This table reports calculated mean nearest-neighbour distance, minimum direct gap, electron affinity and ionisation energy for 6 films that contain lithium. The calculations were made with PBE in GPAW.

| crystal | crystal structure | film | mean nearest-neighbour distance (Å) | minimum direct gap (eV) | electron affinity (eV) | ionisation energy (eV) |
|---|---|---|---|---|---|---|
| Li2BrCl(110) | P4/mmm | 5.3 Å | 2.51 | 5.4 | 1.7 | 7.0 |
| NaLiSe(110) | – | 10 Å, Li at the surface | 2.74 | 2.4 | 3.0 | 5.2 |
| Li3YBi2(10-10) | P-3m1 | 8.1 Å | 2.87 | 0.3 | 3.3 | 3.6 |
| LiInSe2(010) | Pna2_1 | 12.8 Å | 2.56 | 1.8 | 4.3 | 6.0 |
| LiBiI4(110) | Imma | 12.5 Å | 2.92 | 2.0 | 4.3 | 6.2 |
| LiGaTe2(11-20) | – | 11 Å, Te at the surface | 2.60 | 0.7 | 4.5 | 5.2 |

The minimum direct gap ranges from 0.3 eV for Li3YBi2(10-10) to 5.4 eV for Li2BrCl(110). As a tendency, the ionisation energy and the minimum direct gap rise together: the crystals whose ionisation energy is higher are mostly those whose minimum direct gap is larger. The tendency does not hold for LiInSe2(010) and NaLiSe(110). The ionisation energy is 6.0 eV for LiInSe2(010) and 5.2 eV for NaLiSe(110), so it is higher for LiInSe2(010), whereas the minimum direct gap of LiInSe2(010) (1.8 eV) is smaller than that of NaLiSe(110) (2.4 eV).